**Surface energy and mean nearest-neighbour distance across films that contain nitrogen**

Here we collect 11 films that contain nitrogen. For each, the surface energy and mean nearest-neighbour distance were calculated with SevenNet-0, using SevenNet.

<table>
<tr><th>crystal</th><th>crystal structure</th><th>film</th><th>surface energy (J/m²)</th><th>mean nearest-neighbour distance (Å)</th></tr>
<tr><td>GdYN2(110)</td><td>P4/mmm</td><td>7.3 Å</td><td>0.88</td><td>2.4272</td></tr>
<tr><td>In3AsPN(100)</td><td>Imm2</td><td>8.0 Å</td><td>0.41</td><td>2.3707</td></tr>
<tr><td>In2AsN(11-20)</td><td>R3m</td><td>5.8 Å</td><td>0.34</td><td>2.2805</td></tr>
<tr><td>Zr2N(100)</td><td>rutile</td><td>10.7 Å</td><td>1.70</td><td>2.2448</td></tr>
<tr><td>Zr2CN(100)</td><td>P4/nmm</td><td>9.8 Å</td><td>2.49</td><td>2.2427</td></tr>
<tr><td>Zr4CN3(010)</td><td>C2/m</td><td>4.9 Å</td><td>2.53</td><td>2.2327</td></tr>
<tr><td>MoN(11-20)</td><td>WC type</td><td>10.1 Å</td><td>1.16</td><td>2.1210</td></tr>
<tr><td>Mg3N2(10-10)</td><td>P6_3/mmc</td><td>9.0 Å</td><td>1.10</td><td>2.0679</td></tr>
<tr><td>Re2N(10-10)</td><td>P6_3/mmc</td><td>5.0 Å</td><td>1.37</td><td>2.0624</td></tr>
<tr><td>CdSiSbN(11-20)</td><td>P3m1</td><td>5.9 Å</td><td>0.32</td><td>2.0196</td></tr>
<tr><td>AlWN2(11-20)</td><td>P3m1</td><td>5.9 Å</td><td>1.05</td><td>1.9111</td></tr>
</table>

For this set of crystals, the mean nearest-neighbour distance and the surface energy vary without any clear link between them. If we separate out the 3 crystals that contain zirconium, their surface energy averages 2.24 J/m². For the rest, the average is 0.83 J/m². The surface energy ranges from 0.32 J/m² for CdSiSbN(11-20) up to 2.53 J/m² for Zr4CN3(010).